Using VASP 6.6.1 with PBE, I calculated the band gap, mean nearest-neighbour distance and ionisation energy of 10 films that contain magnesium, and these are the values.

```
crystal          crystal structure                     film  band gap (eV)  mean nearest-neighbour distance (Å)  ionisation energy (eV)
MgSiN2(010)                 Pna2_1                    6.5 Å          2.619                                 1.78                    5.40
MgO(110)               zinc blende                    8.2 Å          2.731                                 1.94                    5.43
MgF2(100)                   rutile                   11.7 Å          6.373                                 1.98                    9.51
MgAl2C2(10-11)               P-3m1                    5.2 Å          1.277                                 2.07                    3.63
Mg3ZnO4(100)                I4/mmm                    4.3 Å          2.242                                 2.12                    4.92
Mg3P2(111)                   Pn-3m                    7.0 Å          1.351                                 2.53                    4.26
MgS(001)                 rock salt                    7.8 Å          2.736                                 2.56                    5.58
MgCdS2(001)                      –  10 Å, Cd at the surface          0.366                                 2.62                    4.80
Mg2CdHgTe4(010)                 Cm                    7.0 Å          1.632                                 2.79                    5.42
Mg2Pb(110)            antifluorite                    4.9 Å          0.259                                 2.99                    3.64
```

In general, where the ionisation energy is higher, the band gap tends to be larger too. One exception is MgCdS2(001): its ionisation energy is higher than that of MgAl2C2(10-11) (4.80 eV against 3.63 eV), yet its band gap is smaller (0.366 eV against 1.277 eV). The ionisation energy ranges from 3.63 eV for MgAl2C2(10-11) to 9.51 eV for MgF2(100).